## Results for crystals that contain bismuth: band gap and effective hole mass

The table lists the band gap and effective hole mass of 7 crystals that contain bismuth, which I calculated with LAK in VASP. I used structures that had been relaxed beforehand with PBEsol.

| crystal | structure | band gap (eV) | hole mass (mₑ) |
|---|---|---|---|
| Sr2NbBiO6 | P4/mmm | 0.31 | 0.210 |
| NaTi2BiO6 | P4mm | 3.03 | 0.570 |
| Ga2InBiO6 | P-3m1 | 1.57 | 2.048 |
| Al4Bi2O9 | Pbam | 3.31 | 1.824 |
| LiBiO3 | R3c | 1.16 | 1.991 |
| Al4BiSb3 | Cm | 1.22 | 0.198 |
| GaBiO3 | P6_3/mmc | 1.99 | 1.262 |

Al4Bi2O9 has the largest band gap in the table (3.31 eV), and Sr2NbBiO6 has the smallest band gap (0.31 eV). The effective hole mass and the band gap do not appear to be related in any clear way here.